**Table of crystals of three elements with computed minimum direct gap, elastic constant C12 and elastic constant C11**

For 13 crystals of three elements, we calculated minimum direct gap, elastic constant C12 and elastic constant C11 with PBEsol as implemented in VASP, and the results are collected below.

```
crystal            minimum direct gap (eV)  C12 (GPa)  C11 (GPa)
SrHfS3 (P3m1)                          1.6      78.73      113.6
BaHI (P4/nmm)                          2.4      22.59       54.6
TaAlFe2 (Heusler)                      0.3     140.01      441.0
Cs2PtI6 (Fm-3m)                        0.4       8.36       16.4
InPO4 (P3_121)                         3.2      12.79       26.8
Cs2GeF6 (Fm-3m)                        6.3      13.58       26.6
Al4AsP3 (P-4m2)                        1.4      35.34      151.4
BaPH (R3m)                             1.0      24.57       67.3
Na7AgO4 (R-3m)                         1.1      29.97       49.1
Zn3CdO4 (I-42m)                        0.2     124.02      157.0
MgCdSe2 (P-4m2)                        1.4      31.53       75.7
ScAlO3 (R3m)                           4.4     154.32      321.5
Cs2IBr (Heusler)                       4.1       7.42       26.9
```

At one end of the elastic constant C11 range we find TaAlFe2 with 441.0 GPa, and at the other end Cs2PtI6 with 16.4 GPa. The elastic constant C11 and the elastic constant C12 tend to go up together: where the elastic constant C11 is higher, the elastic constant C12 is mostly higher as well. Look at Cs2IBr and Cs2GeF6 to see that the rule is not strict: Cs2IBr has a higher elastic constant C11 (26.9 GPa against 26.6 GPa), but a lower elastic constant C12 (7.42 GPa against 13.58 GPa).